# Properties of crystals that contain zinc: mean nearest-neighbour distance, density and band gap

Calculations with AM05 in Quantum ESPRESSO 7.5 supplied the mean nearest-neighbour distance, density and band gap shown below for 10 crystals that contain zinc. The column of mean atomic mass is fixed by the formula of each crystal and is not a computed result.

```
crystal	structure	mean nearest-neighbour distance (Å)	mean atomic mass (u)	density (g/cm³)	band gap (eV)
ZnCdGe2O6	R3	1.933	41.9	6.48	1.863
ZnO	zinc blende	1.974	40.7	5.71	0.626
ZnF2	rutile	2.040	34.5	4.87	3.605
ZnCdSn2O6	R3	2.066	51.1	6.92	1.191
ZrZnCu2Se4	I-42m	2.423	74.9	5.52	0.767
MnZn	CsCl type	2.536	60.2	7.95	0.000
ZnAu	NiAs type	2.638	131.2	12.10	0.000
LaZn5	P6/mmm	2.678	77.6	7.49	0.000
ZnAu	CsCl type	2.703	131.2	14.32	0.000
ZnAl3	Cu3Au type	2.807	36.6	3.89	0.000
```

As a rule, though not without exceptions, the crystals whose band gap is larger have the smaller mean nearest-neighbour distance. One exception is ZnCdSn2O6: its band gap of 1.191 eV is larger than the 0.626 eV of ZnO, but its mean nearest-neighbour distance, 2.066 Å, is larger than that of ZnO, 1.974 Å.